### Calculated values of degree of spin polarisation near the Fermi level, density of states near the Fermi level and maximum atomic spin moment for a set of crystals of four elements

Each row below is one of 9 crystals of four elements, with its degree of spin polarisation near the Fermi level, density of states near the Fermi level and maximum atomic spin moment as calculated by VASP 6.6.1 using MS2.

```
crystal	structure	degree of spin polarisation (%)	DOS within 0.2 eV of the Fermi level (states/eV per atom)	max. spin moment of an atom (μB)
Fe5Co3NiPt	P4mm	58.52	0.69	2.98
YbMnReSb2	P3m1	36.65	0.47	3.23
TiHClO	Pmm2	47.72	0.38	0.33
CoNiSiGe	P4mm	1.29	0.33	0.83
CoRuSiGe	P4mm	25.81	0.24	1.00
TaRuPb2O6	P4/mmm	90.13	0.22	0.76
Ba2NbRuO6	P4/mmm	73.92	0.20	0.83
TaFePb2O6	P4/mmm	84.89	0.13	0.85
MnGaSe2Br	P2/m	11.17	0.02	4.49
```

Among the crystals in the table, Fe5Co3NiPt has the highest density of states near the Fermi level at 0.69 states/eV per atom, and MnGaSe2Br has the lowest at 0.02 states/eV per atom. If you compare density of states near the Fermi level with degree of spin polarisation near the Fermi level row by row, no consistent trend shows up. Grouping the rows helps here: the crystals that contain cobalt, 3 in all, have a mean density of states near the Fermi level of 0.42 states/eV per atom, and the others have a mean of 0.24 states/eV per atom.